# Data for films that contain aluminium: density of states near the Fermi level and work function

Values of density of states near the Fermi level and work function are given for 7 films that contain aluminium. They were obtained from PBE+D3 calculations run in CP2K. Before the calculations reported here, each structure was relaxed using PBE.

```
crystal          crystal structure    film  DOS within 0.2 eV of the Fermi level (states/eV per atom)  work function (eV)
CaAlSi(11-20)                P-6m2   8.4 Å                                                       0.51               4.323
Lu2Al2InAs(010)               Amm2   6.3 Å                                                       0.50               3.944
Al2Si(10-10)             CdI2 type  12.3 Å                                                       0.46               4.352
AlAg(100)                     P2/m   8.6 Å                                                       0.40               4.190
Al4Cu(001)                    C2/m  11.9 Å                                                       0.40               4.481
LiAl3(311)              Cu3Au type  12.1 Å                                                       0.36               4.141
MgAlAg2(110)               Heusler   6.9 Å                                                       0.34               4.252
```

Al4Cu(001) has the largest work function in the table, 4.481 eV. The smallest is that of Lu2Al2InAs(010), 3.944 eV. Within this set, the work function gives no useful indication of the density of states near the Fermi level.